## Calculated maximum zone-centre phonon frequency without LO shift and elastic constant C12 of crystals that contain oxygen

The table lists the maximum zone-centre phonon frequency without LO shift and elastic constant C12 of 15 crystals that contain oxygen, calculated with r2SCAN+D3(BJ) in the unnamed code.

```
crystal,structure,"max. phonon at Γ, no LO shift (cm⁻¹)",C12 (GPa)
ScGaIn2O6,R3,645,166.8
Mg2HfSiO6,R3,734,152.9
YInO3,R32,599,144.1
YTlO3,R32,564,136.3
ZnGaIn3CdO8,R3m,663,129.1
SiO2,CdI2 type,864,123.0
Lu2Zr2O7,Fd-3m,794,110.0
SrZrTeO2,P4/mmm,331,107.1
Sc2Zr2O7,Fd-3m,809,98.9
GaInCu2O4,P-3m1,749,93.0
LuInCu2O4,P-3m1,746,76.7
LuBiS2O,P4/nmm,537,65.8
CeSeO,half-Heusler,231,65.4
YBiS2O,P4/nmm,532,64.9
LiWO3,R-3c,831,61.1
```

At the top of the range in elastic constant C12 stood ScGaIn2O6 with 166.8 GPa, and at the bottom LiWO3 with 61.1 GPa. In this set, the maximum zone-centre phonon frequency without LO shift did not follow the elastic constant C12 in any recognisable pattern. LuBiS2O and CeSeO had nearly the same elastic constant C12, 65.8 GPa and 65.4 GPa, but clearly different maximum zone-centre phonon frequency without LO shift: 537 cm⁻¹ against 231 cm⁻¹.